**The transverse speed of sound, longitudinal speed of sound and maximum zone-centre phonon frequency without LO shift of crystals of space group C2/m that contain oxygen**

Here we turn to 11 crystals of space group C2/m that contain oxygen, whose transverse speed of sound, longitudinal speed of sound and maximum zone-centre phonon frequency without LO shift were calculated with SevenNet-l3i5. All calculations were made in SevenNet, and the table below sets out the results.

| crystal | transverse speed of sound (km/s) | longitudinal speed of sound (km/s) | max. phonon at Γ, no LO shift (cm⁻¹) |
|---|---|---|---|
| Sc2CoRuO6 | 2.5 | 5.11 | 594.89 |
| TlAu7O4 | 0.8 | 2.36 | 598.17 |
| HfTa3O8 | 2.7 | 5.86 | 599.92 |
| LaInAu2O4 | 1.6 | 3.92 | 600.37 |
| Sc2CoMoO6 | 2.8 | 5.21 | 620.01 |
| Sr2PtSeO6 | 2.0 | 3.90 | 624.23 |
| MgAl4SnO8 | 4.2 | 7.88 | 650.39 |
| ScInCu2O4 | 2.6 | 5.69 | 651.72 |
| AlIn3Cu4O8 | 2.6 | 5.60 | 667.81 |
| HfRuSn2O6 | 2.5 | 5.35 | 719.78 |
| Hf3VO8 | 3.2 | 6.32 | 770.02 |

A higher longitudinal speed of sound mostly goes together with a higher transverse speed of sound in this table, although some crystals depart from this. The tendency does not hold for ScInCu2O4 and Sc2CoMoO6. Here the crystal with the higher longitudinal speed of sound, ScInCu2O4 (5.69 km/s against 5.21 km/s), has the lower transverse speed of sound: 2.6 km/s against 2.8 km/s. The transverse speed of sound spans a range from 0.8 km/s for TlAu7O4 up to 4.2 km/s for MgAl4SnO8.